The following entries cover 13 crystals that contain indium. Their density and mean nearest-neighbour distance are calculated values, obtained with MACE-MPA-0+D3(BJ) in MACE 0.3.16. Unlike the other columns, the mean atomic mass comes from the formula rather than from the calculations.

```
crystal         structure  density (g/cm³)  mean atomic mass (u)  mean nearest-neighbour distance (Å)
InAgO2               R-3m            6.982                 63.67                                 2.14
InAlSb2             F-43m            5.055                 96.33                                 2.70
Al2GaIn9Te3Se9       P31m            5.133                 93.78                                 2.66
ZnIn2S4               R3m            4.427                 60.47                                 2.44
GaInO3                R32            6.803                 46.51                                 2.04
Ba3In2O6           I4/mmm            6.288                 67.06                                 2.27
GaIn3AsP3            Imm2            4.817                 72.75                                 2.47
Ga2InSbAs2           P3m1            5.423                 87.64                                 2.54
K2InAgF6            Fm-3m            3.806                 41.49                                 2.34
MgSc3HfIn3O12          C2            4.995                 43.71                                 2.01
In5SbAs4              R3m            5.527                 99.55                                 2.67
In2PO5                P-1            5.521                 42.58                                 1.78
Ga2In2Bi3As           R3m            6.883                133.87                                 2.71
```

The mean nearest-neighbour distance is largest for Ga2In2Bi3As and smallest for In2PO5, the two values being 2.71 Å and 1.78 Å. As a rule, though not without exceptions, the crystals whose mean nearest-neighbour distance is larger also have the higher mean atomic mass. Compared with GaInO3, K2InAgF6 has the larger mean nearest-neighbour distance (2.34 Å against 2.04 Å) and yet the lower mean atomic mass (41.49 u against 46.51 u). Although the mean nearest-neighbour distance of InAlSb2 (2.70 Å) is close to that of Ga2In2Bi3As (2.71 Å), the mean atomic mass is 96.33 u for the one and 133.87 u for the other.

Such calculations leave open whether each of these crystals can be made, and some of them exist only on paper.